The table below lists the volume per atom and maximum zone-centre phonon frequency without LO shift of 14 crystals that contain bismuth, as calculated with PBEsol in the unnamed code.

```
crystal,structure,volume per atom (Å³),"max. phonon at Γ, no LO shift (cm⁻¹)"
InAu3BiSb,P2_1/m,22.3,142.63
AgSnBi,R-3m,28.0,160.18
InNi2Bi,P4mm,17.3,211.72
Mg4Bi2O,I4/mmm,20.2,340.41
RbKBi2F8,P2/m,17.6,420.80
Bi4TeSO4,Cmmm,18.7,460.81
InNi2BiO6,R3,10.7,527.82
YBiSbBrO4,I4/mmm,16.4,562.48
SrBiSbO6,P312,15.2,617.83
NaBiO3,R3c,13.3,620.70
K2NbBiO6,Pmm2,13.8,684.19
NbBiO4,P2/c,13.1,729.85
TaSn2BiO6,P4/mmm,14.8,731.00
NbBiO4,I4_1/a,13.2,769.40
```

The maximum zone-centre phonon frequency without LO shift and the volume per atom move in opposite directions in most cases, though not in every pair of crystals. TaSn2BiO6 departs from this trend. Its maximum zone-centre phonon frequency without LO shift is higher than that of InNi2BiO6 (731.00 cm⁻¹ against 527.82 cm⁻¹), yet its volume per atom is larger (14.8 Å³ against 10.7 Å³).

Within this set, the highest maximum zone-centre phonon frequency without LO shift belongs to NbBiO4 (I4_1/a) (769.40 cm⁻¹), while the lowest maximum zone-centre phonon frequency without LO shift is found for InAu3BiSb (142.63 cm⁻¹). The mean maximum zone-centre phonon frequency without LO shift is 604.45 cm⁻¹ among the 10 crystals that contain oxygen and 233.83 cm⁻¹ among those that do not.